Below you'll find 8 films with (100) faces that contain rhodium with their density of states near the Fermi level, surface energy and work function. These are calculated values. The method was PBE, run in VASP 6.6.1.

```
crystal         crystal structure    film  DOS within 0.2 eV of the Fermi level (states/eV per atom)  surface energy (J/m²)  work function (eV)
RhGe(100)                    Pnma   8.6 Å                                                      0.670                   1.91               4.610
Al5Co2Rh3(100)               C2/m  18.0 Å                                                      0.400                   2.19               4.505
Al4CuRh(100)                 I422  12.1 Å                                                      0.443                   1.48               4.262
Rh5Ir(100)                   C2/m  19.9 Å                                                      1.425                   2.04               5.107
Pd2Rh(100)                   C2/m   6.7 Å                                                      2.793                   1.75               5.220
LaRh2As2(100)              P4/nmm   6.5 Å                                                      0.704                   1.00               3.923
Co4NiRh2(100)                Imm2   5.2 Å                                                      1.302                   2.22               4.482
Ni2Rh3(100)                  C2/m   7.5 Å                                                      1.829                   2.12               4.803
```

The largest work function belongs to Pd2Rh(100), with 5.220 eV. The smallest belongs to LaRh2As2(100), with 3.923 eV. Crystals with a higher density of states near the Fermi level mostly have a larger work function as well. It is a tendency, not a strict rule.

Against this, LaRh2As2(100) has a higher density of states near the Fermi level than Al5Co2Rh3(100) (0.704 states/eV per atom against 0.400 states/eV per atom). Its work function, 3.923 eV, is smaller than that of Al5Co2Rh3(100), 4.505 eV. A further case is Co4NiRh2(100) next to RhGe(100). The density of states near the Fermi level is 1.302 states/eV per atom for Co4NiRh2(100) and 0.670 states/eV per atom for RhGe(100), which makes it higher for Co4NiRh2(100). The work function of Co4NiRh2(100), at 4.482 eV, is still smaller than that of RhGe(100), at 4.610 eV.